## Computed density of states near the Fermi level and density of selected crystals that contain iron

For 10 crystals that contain iron, we calculated the density of states near the Fermi level and density with PBEsol, using the unnamed code, and collect the results in the following table. The mean atomic mass is given for reference. It depends only on the formula and was not computed.

```
crystal   structure  DOS within 0.2 eV of the Fermi level (states/eV per atom)  density (g/cm³)  mean atomic mass (u)
FeIrTeC      Pmn2_1                                                      0.590           10.923                 96.92
FePd           C2/m                                                      0.662           10.193                 81.13
Fe2CoPd2       I4mm                                                      0.796           10.029                 76.69
FeNi6Pt        Pmm2                                                      1.250           11.210                 75.39
Fe5Ni4Pt     P4/mmm                                                      0.652           10.341                 70.91
Mn4Fe5Pt     P4/mmm                                                      1.242           10.316                 69.41
CrFeCoGe      F-43m                                                      0.731            8.876                 59.85
YFeAsO       P4/nmm                                                      0.537            6.579                 58.92
V2CrFe      Heusler                                                      0.506            7.539                 52.43
LaYFe2O6      P-3m1                                                      0.485            5.559                 43.55
```

- Of all entries, FeNi6Pt shows the highest density, at 11.210 g/cm³, while LaYFe2O6 shows the lowest density, at 5.559 g/cm³.
- In most cases, a higher mean atomic mass goes together with a higher density.
- FePd is an exception to this trend: its mean atomic mass is higher than that of FeNi6Pt (81.13 u against 75.39 u), yet its density is lower (10.193 g/cm³ against 11.210 g/cm³).
- The lower density of FePd comes from the room its atoms take up: the volume per atom is 13.2 Å³, while that of FeNi6Pt is 11.2 Å³. As density is mean atomic mass over volume per atom, this outweighs the heavier atoms of FePd.
- The mean atomic mass hardly distinguishes CrFeCoGe (59.85 u) from YFeAsO (58.92 u), but the density does: 8.876 g/cm³ against 6.579 g/cm³.
- The mean density is 10.622 g/cm³ for the 3 crystals that contain platinum and 8.528 g/cm³ for all other entries.